## Computed mean nearest-neighbour distance and surface energy for films with (10-10) faces that contain arsenic

For 17 films with (10-10) faces that contain arsenic, the mean nearest-neighbour distance and surface energy were calculated in UPET with PET-MAD-S 1.6, and the table collects the results.

| crystal | crystal structure | film | mean nearest-neighbour distance (Å) | surface energy (J/m²) |
|---|---|---|---|---|
| B6As2PN3(10-10) | P31m | 4.5 Å | 1.6107 | -0.17 |
| Ga3As2P(10-10) | P6_3mc | 6.8 Å | 2.3633 | 0.62 |
| Zn6As3BrCl2(10-10) | P31m | 12.3 Å | 2.3722 | 0.19 |
| Al6As5P(10-10) | P31m | 12.1 Å | 2.4108 | 0.78 |
| GaAs(10-10) | wurtzite | 3.5 Å | 2.4132 | 0.49 |
| Ga6Sb3AsP2(10-10) | P31m | 6.2 Å | 2.4225 | 0.54 |
| AlAs(10-10) | wurtzite | 14.0 Å | 2.4245 | 0.75 |
| Ga6SbAs5(10-10) | P31m | 12.1 Å | 2.4518 | 0.59 |
| AlGa3In2As6(10-10) | P31m | 12.3 Å | 2.4706 | 0.53 |
| Pd2As(10-10) | P-62m | 11.6 Å | 2.4779 | 0.96 |
| NbMoAs2(10-10) | P-3m1 | 14.4 Å | 2.5317 | 1.44 |
| In6SbAs2P3(10-10) | P31m | 19.5 Å | 2.5821 | 0.53 |
| PtAs(10-10) | NiAs type | 13.4 Å | 2.5835 | 0.66 |
| InAs(10-10) | wurtzite | 3.7 Å | 2.6012 | 0.43 |
| Ca3Ag3AsP2(10-10) | P-62m | 18.1 Å | 2.7381 | 1.05 |
| KSnAs(10-10) | P6_3mc | 7.1 Å | 2.8621 | 0.64 |
| K2HgAs(10-10) | P6_3/mmc | 13.5 Å | 3.0784 | 0.12 |

Across the table, the mean nearest-neighbour distance gave no clear indication of the surface energy. The mean nearest-neighbour distance ranged from 1.6107 Å for B6As2PN3(10-10) to 3.0784 Å for K2HgAs(10-10). NbMoAs2(10-10) (2.5317 Å) and In6SbAs2P3(10-10) (2.5821 Å) were close in mean nearest-neighbour distance but far apart in surface energy, at 1.44 J/m² and 0.53 J/m².